The table holds calculated extinction coefficient at 193 nm, refractive index at 589 nm and median optical transition energy for 11 crystals that contain lead. The method was r2SCAN (shifted to the HSE06 gap), and the program was VASP.

```
crystal            structure  extinction coefficient at 193 nm  refractive index at 589 nm  median optical transition energy (eV)
SnPbO3      cubic perovskite                              1.60                         2.3                                    7.7
CsPbI3                  Cmcm                              0.54                         2.3                                    5.5
HfSnPb2O6             P4/mmm                              1.28                         2.4                                    7.4
ZrSnPb2O6             P4/mmm                              1.26                         2.4                                    7.2
Ta2PbBi2O9            I4/mmm                              1.80                         2.4                                    7.5
HfPbO3      cubic perovskite                              1.30                         2.4                                    7.3
TaAlPb2O6             P4/mmm                              2.03                         2.4                                    7.3
PbZrO3      cubic perovskite                              1.63                         2.5                                    7.0
PbTiO3      cubic perovskite                              1.63                         2.7                                    6.6
PbSe2                   Pbcn                              2.16                         3.2                                    3.4
Pb3Te2Se              I4/mmm                              1.17                         6.6                                    2.6
```

Of all the crystals, SnPbO3 has the highest median optical transition energy. It is 7.7 eV. At the other end stands Pb3Te2Se, with 2.6 eV. There is a trend. A higher refractive index at 589 nm tends to go with a lower median optical transition energy. The trend fails for HfSnPb2O6 and CsPbI3. Their refractive index at 589 nm values are 2.4 and 2.3. Their median optical transition energy values are 7.4 eV and 5.5 eV. The median optical transition energy of HfSnPb2O6 is higher, although its refractive index at 589 nm is higher. 8 crystals in the table contain oxygen. Their mean median optical transition energy is 7.2 eV. The other crystals have a mean median optical transition energy of 3.8 eV.